# Crystals that contain gold compared by mean nearest-neighbour distance, bulk modulus and minimum optical phonon frequency

This table gives the mean nearest-neighbour distance, bulk modulus and minimum optical phonon frequency of 17 crystals that contain gold. The figures were calculated, using SevenNet-l3i5 within SevenNet.

```
crystal     structure  mean nearest-neighbour distance (Å)  bulk modulus (GPa)  min. optical phonon at Γ (cm⁻¹)
Cd2NiAuPb2       F222                                 2.89                57.1                               30
CuAuSn8          C222                                 2.83                48.0                               29
Cd3Ni3Au2        Pmmm                                 2.77               125.2                               55
Cu3Au7             C2                                 2.71               134.0                               37
GaAuPdSn         P3m1                                 2.70                84.5                               59
Ta6AgAu          Pm-3                                 2.69               191.4                               28
Cu6AuSn        P4/mmm                                 2.69               131.6                               75
InCoAu       P6_3/mmc                                 2.67               128.6                              -55
AlAgAu            R3m                                 2.66               102.8                               55
Cu3AuSn4        P-3m1                                 2.65                73.8                               47
In2Cu9Au         P3m1                                 2.60               107.1                               22
Co2AuSn         P-6m2                                 2.51               129.8                               90
Cs2AuF4        I4/mmm                                 2.46                27.1                               40
CoNi2AuSi4         Pm                                 2.30               164.5                               63
Sr2LiAuO4      P4/mmm                                 2.20                78.2                               81
Y2AuO4         I4/mmm                                 2.20               136.8                             -203
LiTa2AuO6          R3                                 2.02               118.5                               49
```

The mean nearest-neighbour distance and the minimum optical phonon frequency show no obvious connection across these crystals. Of the crystals in the table, 3 contain oxygen. Their minimum optical phonon frequency averages -24 cm⁻¹, against 41 cm⁻¹ for the others. For the minimum optical phonon frequency, the extremes are Co2AuSn (90 cm⁻¹) and Y2AuO4 (-203 cm⁻¹), the former being the highest and the latter the lowest. Compare Cu6AuSn and InCoAu: their mean nearest-neighbour distances are almost equal, at 2.69 Å and 2.67 Å, whereas their minimum optical phonon frequencies differ markedly, at 75 cm⁻¹ and -55 cm⁻¹. The phonon frequencies are listed below. Bear in mind that a negative value represents an imaginary frequency, so a structure with one is not stable in this form.